The ionisation energy and electron affinity of sheets that contain sulfur

This section treats 8 sheets that contain sulfur. The table gives their ionisation energy and electron affinity, each computed with rVV10 in Quantum ESPRESSO. All structures enter these calculations after a prior relaxation with PBE+D3(BJ).

\begin{tabular}{lrrr}
\hline
crystal & form & ionisation energy (eV) & electron affinity (eV) \\
\hline
HfSeS & 3 layers & 5.81 & 5.2 \\
MoS2 & 4 layers & 5.39 & 4.5 \\
WS2 & 5 layers & 5.18 & 4.2 \\
MoSeS & 2 layers & 5.93 & 4.7 \\
PtS2 & 4 layers & 5.47 & 5.0 \\
WMoS4 & 2 layers & 5.48 & 4.3 \\
ZrSnS4 & 3 layers & 6.65 & 6.5 \\
SnS2 & parallel, S over Sn & 6.84 & 5.6 \\
\hline
\end{tabular}

Crystals with a larger electron affinity mostly have a higher ionisation energy as well. One exception concerns HfSeS and MoSeS: HfSeS has the larger electron affinity, 5.2 eV compared with 4.7 eV, but its ionisation energy, 5.81 eV, is lower than the 5.93 eV of MoSeS. Among these crystals, SnS2 has the highest ionisation energy, 6.84 eV, and WS2 the lowest, 5.18 eV.